This table holds calculated mean nearest-neighbour distance and Fermi velocity for 9 crystals that contain gallium. The calculations used LDA as implemented in the unnamed plane-wave code.

```
crystal,mean nearest-neighbour distance (Å),mean Fermi velocity (×10⁵ m/s)
GaAgO2 (P3m1),1.9126,1.4
GaNi3 (Cu3Au type),2.4675,2.2
GaAuO2 (P4/mmm),2.0444,2.3
MnGaNiRh (Pmmm),2.5178,4.0
GaNiAs (half-Heusler),2.4292,7.1
GaBi (NiAs type),2.9292,9.0
GaCu3 (Cu3Au type),2.5389,11.1
GaAg3 (Cu3Au type),2.8161,11.6
GaBi (CsCl type),3.1378,12.2
```

Where the mean nearest-neighbour distance is larger, the Fermi velocity is usually higher too. GaNi3 runs against this: its mean nearest-neighbour distance is larger than that of GaAuO2 (2.4675 Å against 2.0444 Å), yet its Fermi velocity is lower (2.2 ×10⁵ m/s against 2.3 ×10⁵ m/s).